For this exercise, the density and mean nearest-neighbour distance of 19 crystals with the zinc-blende structure were calculated with MACE-MPA-0, using MACE, and collected in the table below. The mean atomic mass needed no calculation of the kind described above, since it followed from the formula alone.

| crystal | mean atomic mass (u) | density (g/cm³) | mean nearest-neighbour distance (Å) |
|---|---|---|---|
| HgTe | 164 | 7.4 | 2.8876 |
| RuGe | 87 | 6.9 | 2.3871 |
| BiSb | 165 | 5.9 | 3.1068 |
| LaO | 77 | 5.9 | 2.4144 |
| PbSe | 143 | 5.9 | 2.9727 |
| PbTe | 167 | 5.7 | 3.1729 |
| BAs | 43 | 5.1 | 2.0811 |
| GeSb | 97 | 4.8 | 2.7940 |
| LaAs | 107 | 4.5 | 2.9488 |
| CuCl | 49 | 4.1 | 2.3520 |
| AlAs | 51 | 3.6 | 2.4762 |
| TiS | 40 | 3.3 | 2.3460 |
| MgSe | 52 | 3.2 | 2.6009 |
| BeO | 13 | 3.0 | 1.6590 |
| VSi | 40 | 2.9 | 2.4420 |
| RbF | 52 | 2.8 | 2.7179 |
| LiBr | 43 | 2.8 | 2.5710 |
| BeS | 21 | 2.4 | 2.1045 |
| RbBr | 83 | 2.3 | 3.3616 |

- When the crystals were compared by mean nearest-neighbour distance and by mean atomic mass, a larger mean nearest-neighbour distance was mostly matched by a higher mean atomic mass.
- For RbBr compared with HgTe, the tendency was reversed. The mean nearest-neighbour distance was 3.3616 Å against 2.8876 Å, while the mean atomic mass was 83 u against 164 u, so RbBr had the larger mean nearest-neighbour distance and still the lower mean atomic mass.
- In this set, the mean nearest-neighbour distance ranged from 1.6590 Å for BeO to 3.3616 Å for RbBr.